**Point defects in crystals that contain oxygen: calculated change in volume per atom, distance to the site's neighbours and maximum atomic spin moment**

The table below lists the calculated change in volume per atom, distance to the site's neighbours and maximum atomic spin moment of 12 point defects in crystals that contain oxygen. All values were obtained with r2SCAN in the unnamed code.

| crystal | crystal structure | defect | change in volume (%) | mean distance to neighbours (Å) | max. spin moment of an atom (μB) |
|---|---|---|---|---|---|
| WO3 | P4/nmm | As-doped, cell of 32 atoms | −2.233 | 1.7780 | 0.1 |
| SiO2 | I-42d | Ga-doped, cell of 48 atoms | 1.814 | 1.8130 | 0.1 |
| LaVO4 | I4_1/amd | Ti-doped, cell of 36 atoms | 0.755 | 1.8124 | 0.2 |
| ZnO | wurtzite | Au-doped, cell of 36 atoms | 1.583 | 2.2452 | 0.3 |
| LaGaS2O | Pbcm | As-doped, cell of 40 atoms | 4.343 | 2.3295 | 0.3 |
| Li2O | Pnma | 6.25% P | 7.872 | 2.3369 | 0.4 |
| In2Ge2O7 | Fd-3m | B-doped, cell of 44 atoms | 0.624 | 2.1152 | 0.4 |
| Zr3TiO8 | P-43m | 12.5% N | 1.251 | 1.8920 | 0.5 |
| MgMoO4 | C2/m | Cu-doped, cell of 24 atoms | −0.705 | 2.0836 | 0.7 |
| CaV2O5 | Pmmn | N-doped, cell of 32 atoms | −0.146 | 1.5938 | 0.8 |
| GeO2 | P3_121 | 11.1% Ni | 0.186 | 1.7879 | 2.1 |
| La2BiO2 | I4/mmm | Mo-doped, cell of 25 atoms | 2.910 | 3.8510 | 3.8 |

The values of the distance to the site's neighbours span from 1.5938 Å, found for N-doped CaV2O5, to 3.8510 Å, found for Mo-doped La2BiO2. As a rule, though not without exceptions, a larger change in volume per atom goes along with a larger distance to the site's neighbours in this set. Compare Ga-doped SiO2 with B-doped In2Ge2O7. The change in volume per atom is larger for Ga-doped SiO2 (1.814 % against 0.624 %), but the distance to the site's neighbours of Ga-doped SiO2 is smaller (1.8130 Å against 2.1152 Å). The same kind of exception also appears for Ti-doped LaVO4 and Cu-doped MgMoO4, where the larger change in volume per atom belongs to Ti-doped LaVO4 (0.755 % against −0.705 %) and yet the distance to the site's neighbours of Ti-doped LaVO4 is smaller, at 1.8124 Å compared with 2.0836 Å for Cu-doped MgMoO4. Averaged over the 3 crystals that contain lanthanum, the distance to the site's neighbours is 2.6643 Å, compared with 1.9606 Å for the remaining ones.